Below are the maximum atomic spin moment, density of states near the Fermi level and degree of spin polarisation near the Fermi level for 6 crystals that contain oxygen. All values come from WC calculations that I ran in SIESTA. Structural relaxation was done separately, with LDA, before the calculations reported here.

| crystal | max. spin moment of an atom (μB) | DOS within 0.2 eV of the Fermi level (states/eV per atom) | degree of spin polarisation (%) |
|---|---|---|---|
| La2TiMnO6 (Fm-3m) | 1.27 | 0.3 | 93.8 |
| La2TiVO6 (Fm-3m) | 1.23 | 0.4 | 24.6 |
| BaSrRu2O6 (Imm2) | 1.06 | 0.5 | 6.2 |
| VAuC2O6 (R-3) | 1.85 | 0.5 | 100.0 |
| AuRuC2O6 (R-3) | 0.51 | 0.5 | 63.8 |
| La2MnRuO6 (Fm-3m) | 2.53 | 0.3 | 21.2 |

Knowing the maximum atomic spin moment of a crystal in this set tells me little about its degree of spin polarisation near the Fermi level. Taking only the 3 crystals that contain ruthenium, I get a mean degree of spin polarisation near the Fermi level of 30.4 %, compared with 72.8 % for all other entries. I find the highest degree of spin polarisation near the Fermi level for VAuC2O6, 100.0 %, and the lowest degree of spin polarisation near the Fermi level for BaSrRu2O6, 6.2 %. These calculations do not show whether all of these crystals can be made. Some of them exist only on paper.